**Refractive index, band gap and effective hole mass across crystals that contain tellurium**

Below are r2SCAN values of refractive index, band gap and effective hole mass for 11 crystals that contain tellurium, obtained with the unnamed code.

| crystal | structure | long-wavelength refractive index | band gap (eV) | hole mass (mₑ) |
|---|---|---|---|---|
| ZnAlSbTe | R3m | 3.0 | 1.623 | 0.218 |
| In2CdTe4 | I-4 | 2.9 | 1.353 | 0.260 |
| AlAgTe2 | I-42d | 2.8 | 1.692 | 0.312 |
| MgTe | NiAs type | 2.8 | 1.402 | 0.336 |
| MgGa2Te4 | I-4 | 2.8 | 1.847 | 0.344 |
| MgGa2TeSe3 | P1 | 2.5 | 2.194 | 0.441 |
| Mg3Be2CdTe6 | Cm | 2.4 | 2.710 | 0.456 |
| AlGaTe5 | I-4 | 3.3 | 1.517 | 0.460 |
| TaCuAg2Te4 | P-42m | 2.6 | 1.355 | 0.611 |
| Al2TeSe4 | I4/m | 2.8 | 1.714 | 0.957 |
| AlGa3Te2S4 | Cm | 2.4 | 2.429 | 1.681 |

Crystals with a higher refractive index mostly have a smaller band gap. Counter to this, the band gap of ZnAlSbTe (1.623 eV) is larger than that of TaCuAg2Te4 (1.355 eV), although ZnAlSbTe has the higher refractive index (3.0 against 2.6). Whether every one of these crystals can be made is not shown by these calculations. Some exist only on paper.